We report the band gap and effective hole mass of 15 crystals that contain aluminium. The values were obtained from PBE+D4 calculations in CP2K. The calculations used structures that had previously been relaxed with PBE. The column for mean atomic mass is derived from the formula, not from the calculations.

| crystal | structure | band gap (eV) | hole mass (mₑ) | mean atomic mass (u) |
|---|---|---|---|---|
| AlGa2InO6 | Cm | 1.64 | 5.67 | 37.7 |
| AlGa5N6 | R3 | 2.09 | 0.45 | 38.3 |
| Al4SbAs2P | Pmm2 | 0.77 | 0.35 | 51.3 |
| Al5Ga4In3As12 | P1 | 0.54 | 0.12 | 69.1 |
| AlGa5As6 | R3 | 0.36 | 0.08 | 68.8 |
| Al5Sb2As3 | Imm2 | 0.84 | 0.32 | 60.3 |
| Al3AsP2 | P3m1 | 1.66 | 0.38 | 36.3 |
| Al2InSb3 | P3m1 | 0.49 | 0.09 | 89.0 |
| Al3As2P | C222_1 | 1.63 | 0.27 | 43.6 |
| Al2GaInO6 | Cm | 2.49 | 3.54 | 33.5 |
| AlInHgTe2Se2 | C2 | 0.81 | 0.23 | 107.9 |
| Al2Ga5InP8 | Cm | 1.17 | 0.28 | 47.8 |
| Al2Ga5InN8 | Cm | 1.62 | 0.57 | 39.3 |
| Al5GaAs6 | Pmm2 | 1.41 | 0.20 | 54.5 |
| AlGa4P5 | Imm2 | 1.67 | 0.23 | 46.1 |

The mean atomic mass mostly decreases as the effective hole mass increases, so a larger effective hole mass usually means a lower mean atomic mass. The tendency does not hold for Al5Sb2As3 and AlGa4P5. Although Al5Sb2As3 has a larger effective hole mass, 0.32 mₑ compared with 0.23 mₑ, its mean atomic mass of 60.3 u is higher than the 46.1 u of AlGa4P5. The same kind of deviation occurs for Al4SbAs2P and Al3As2P. Al4SbAs2P shows the larger effective hole mass of the two, 0.35 mₑ compared with 0.27 mₑ. Its mean atomic mass is still higher than that of Al3As2P, 51.3 u compared with 43.6 u.